Using UPET at the PET-OMAD-S level, we calculated the substitution energy, distance to the site's neighbours and change in volume per atom of 9 sulfur-doped crystals that contain arsenic. The table summarizes the results.

```
crystal   crystal structure                                                             defect  substitution energy (eV)  mean distance to neighbours (Å)  change in volume (%)
Ga3AsPN                P3m1                                          S-doped, cell of 24 atoms                     -1.10                           2.3797                -0.634
Nb2AsP                 Imm2                                          S-doped, cell of 36 atoms                     -0.93                           2.5392                -0.732
AgAsPI                 Pmm2                                          S-doped, cell of 32 atoms                     -0.59                           2.0562                 0.273
Al2AsP                  R3m                                          S-doped, cell of 28 atoms                     -0.55                           2.4488                -0.290
Ga3Sb2As               P3m1  S-doped, +3% biaxial strain in the (0001) plane, cell of 24 atoms                     -0.45                           2.5392                -1.312
ZnSnAs2               I-42d                                          S-doped, cell of 32 atoms                     -0.43                           2.5342                -0.312
Ga3As2P                Imm2                                          S-doped, cell of 30 atoms                     -0.29                           2.4526                 0.291
GaInSbAs               P3m1                                          S-doped, cell of 36 atoms                     -0.12                           2.6238                 0.353
Ca2AsCl                P3m1                                          S-doped, cell of 36 atoms                      1.18                           2.7482                -0.265
```

In most cases, the substitution energy is higher where the distance to the site's neighbours is larger. S-doped Nb2AsP departs from this trend: its distance to the site's neighbours of 2.5392 Å exceeds the 2.4526 Å of S-doped Ga3As2P, yet its substitution energy of -0.93 eV is lower than the -0.29 eV of S-doped Ga3As2P. S-doped Ca2AsCl has the highest substitution energy in the table at 1.18 eV, while S-doped Ga3AsPN has the lowest at -1.10 eV. The mean substitution energy is -0.69 eV among the 5 crystals that contain phosphorus and 0.04 eV among the others.

Each defect is neutral. The reference for exchanged atoms is the corresponding pure element.